## Density and volume per atom of crystals that contain oxygen

For 11 crystals that contain oxygen, the density and volume per atom were calculated with PBEsol in ABINIT 10.8.3 and are given in the table.

| crystal | density (g/cm³) | volume per atom (Å³) |
|---|---|---|
| W3SnO8 (Immm) | 9.62 | 11.48 |
| LuAlO3 (R3c) | 8.31 | 9.98 |
| CuBiO2 (P2_1/m) | 7.96 | 15.89 |
| Y2Hf2O7 (Fd-3m) | 7.68 | 12.72 |
| HfSn3O8 (Immm) | 7.45 | 12.30 |
| LiWO3 (cubic perovskite) | 6.92 | 11.45 |
| Sr2TaAlO6 (Fm-3m) | 6.82 | 11.67 |
| Ca2HfGeO6 (Fm-3m) | 6.04 | 11.75 |
| BaSrTi2O6 (Cm) | 5.66 | 12.23 |
| SrZrO3 (Imma) | 5.50 | 13.69 |
| MgAl2Ga2CdO8 (Imm2) | 5.19 | 10.48 |

Within this table, the density cannot be read from the volume per atom. All densities here are computed as mean atomic mass divided by volume per atom. Masses are in u and volumes in Å³. The factor 1.6605 converts the result to g/cm³.